This table covers 17 crystals of three elements. It shows volume per atom and density. These were computed with GFN1-xTB, using tblite. The mean atomic mass is not a calculated result. It follows from the formula.

\begin{tabular}{lrrr}
\hline
crystal & mean atomic mass (u) & volume per atom (Å³) & density (g/cm³) \\
\hline
SiGeSn (Imma) & 73.1 & 26.12 & 4.65 \\
Si6PbC (R3m) & 48.5 & 20.66 & 3.90 \\
B6SbN5 (Amm2) & 21.4 & 10.40 & 3.42 \\
WSeS (Cm) & 98.3 & 17.90 & 9.12 \\
In5As3P2 (C2) & 86.1 & 27.45 & 5.21 \\
W2SeS3 (P-6m2) & 90.5 & 17.45 & 8.61 \\
B8SbN7 (Fmm2) & 19.1 & 10.20 & 3.12 \\
GaIn4P5 (R3m) & 68.4 & 25.59 & 4.44 \\
Ga3InAs4 (Cc) & 78.0 & 24.25 & 5.34 \\
Ga2CdO4 (spinel) & 45.1 & 12.29 & 6.10 \\
Ga4AsN3 (P-43m) & 49.5 & 15.21 & 5.40 \\
SiGe5Sn2 (Fmm2) & 78.6 & 25.68 & 5.08 \\
GeSnC14 (Amm2) & 22.5 & 7.17 & 5.20 \\
Ga3AsP2 (P4mm) & 57.7 & 19.63 & 4.88 \\
B8PN7 (Fmm2) & 13.5 & 9.77 & 2.29 \\
W2SeS3 (P-3m1) & 90.5 & 17.49 & 8.59 \\
In7SbAs6 (R3m) & 98.2 & 29.04 & 5.62 \\
\hline
\end{tabular}

The volume per atom ranges from 7.17 Å³ for GeSnC14 to 29.04 Å³ for In7SbAs6. As a rule, a larger volume per atom comes with a higher mean atomic mass. The rule is not strict.

Compare SiGeSn with WSeS. SiGeSn has the larger volume per atom: 26.12 Å³ against 17.90 Å³. Its mean atomic mass is lower, though: 73.1 u against 98.3 u. The mean volume per atom is 26.58 Å³ for the 4 crystals that contain indium, and 16.15 Å³ for the others.